**Table of density of states near the Fermi level, mean nearest-neighbour distance, density and Fermi velocity for crystals that contain tantalum**

Below are the density of states near the Fermi level, mean nearest-neighbour distance, density and Fermi velocity of 8 crystals that contain tantalum. All values were calculated with vdW-DF-cx, using VASP.

```
crystal   structure  DOS within 0.2 eV of the Fermi level (states/eV per atom)  mean nearest-neighbour distance (Å)  density (g/cm³)  mean Fermi velocity (×10⁵ m/s)
Lu2MgTa     Heusler                                                       2.03                                3.071           10.338                           1.885
TiTaN2        P-6m2                                                       0.65                                2.175           10.453                           2.523
TaMnAlRu      F-43m                                                       0.85                                2.619           10.921                           2.257
TaMoN2        P-6m2                                                       0.45                                2.198           12.195                           4.807
TaB2         P6/mmm                                                       0.33                                2.003           12.261                           8.759
TaWN2          P3m1                                                       0.78                                1.971           13.245                           2.630
TaC       rock salt                                                       0.32                                2.228           14.491                           9.529
TaRu      CsCl type                                                       1.50                                2.724           15.053                           3.135
```

- The highest Fermi velocity belongs to TaC (9.529 ×10⁵ m/s), the lowest Fermi velocity to Lu2MgTa (1.885 ×10⁵ m/s).
- Crystals with a higher density of states near the Fermi level mostly have a lower Fermi velocity.
- Compare TaRu with TiTaN2: the density of states near the Fermi level is 1.50 states/eV per atom and 0.65 states/eV per atom, so TaRu has the higher density of states near the Fermi level. The Fermi velocity of TaRu (3.135 ×10⁵ m/s) is nevertheless higher than that of TiTaN2 (2.523 ×10⁵ m/s).